Below are calculated values of the lattice parameter a and band gap for 8 crystals of space group Pmc2_1. The method throughout was PBEsol, run in ABINIT 10.8.3.

```
crystal   a (Å)  band gap (eV)
HfTiO4    3.847           2.79
ZrTiO4    3.851           2.81
Pt2MoSi3  3.491           0.00
ZnCdSeS   3.990           0.94
AlGaPN    3.473           0.69
Pt2WSi3   3.502           0.00
GaAlN2    3.149           2.98
ZnCdO2    3.368           0.00
```

Lattice parameter a and band gap do not appear to be connected in any clear way across these crystals. Lattice parameter a runs from 3.149 Å for GaAlN2 up to 3.990 Å for ZnCdSeS.

Expect the PBEsol band gaps to fall short of measured values, as they usually do.